## Calculated maximum gap near the Fermi level, maximum atomic spin moment and distance to the site's neighbours for point defects in crystals that contain fluorine

For 9 point defects in crystals that contain fluorine, the maximum gap near the Fermi level, maximum atomic spin moment and distance to the site's neighbours were calculated with PBEsol, using VASP 6.6.1, and are listed in the table.

| crystal | crystal structure | defect | max. gap near the Fermi level (eV) | max. spin moment of an atom (μB) | mean distance to neighbours (Å) |
|---|---|---|---|---|---|
| ZrMnF6 | Fm-3m | Nb-doped, cell of 32 atoms | 1.714 | 4.57 | 1.984 |
| Mg3NiF8 | P2/m | 12.5% O | 2.658 | 1.75 | 2.012 |
| MgF2 | Pa-3 | O-doped, cell of 24 atoms | 4.639 | 0.70 | 2.041 |
| LiMnF3 | R-3 | Ni-doped, cell of 40 atoms | 0.929 | 4.52 | 2.150 |
| SnF2 | P4_12_12 | 25% In | 1.544 | 0.43 | 2.199 |
| CaHF | half-Heusler | Y-doped, cell of 24 atoms | 3.939 | 0.32 | 2.302 |
| NaIO2F2 | Cmcm | Hg-doped, cell of 24 atoms | 2.232 | 0.41 | 2.544 |
| PbF2 | R-3m | Se-doped, −3% biaxial strain in the (111) plane, cell of 24 atoms | 2.900 | 0.35 | 3.070 |
| BaBrF | P4/nmm | 12.5% Te | 3.312 | 0.39 | 3.548 |

The largest maximum atomic spin moment in the table belongs to Nb-doped ZrMnF6, at 4.57 μB, and the smallest to Y-doped CaHF, at 0.32 μB. Crystals with a larger distance to the site's neighbours tend to have a smaller maximum atomic spin moment. The trend does not hold for BaBrF with 12.5% Te and Y-doped CaHF. Although BaBrF with 12.5% Te has a larger distance to the site's neighbours (3.548 Å versus 2.302 Å), its maximum atomic spin moment is larger, at 0.39 μB compared with 0.32 μB. A similar distance to the site's neighbours does not mean a similar maximum atomic spin moment. For Nb-doped ZrMnF6 and Mg3NiF8 with 12.5% O, the distance to the site's neighbours is 1.984 Å and 2.012 Å, while the maximum atomic spin moment is 4.57 μB and 1.75 μB.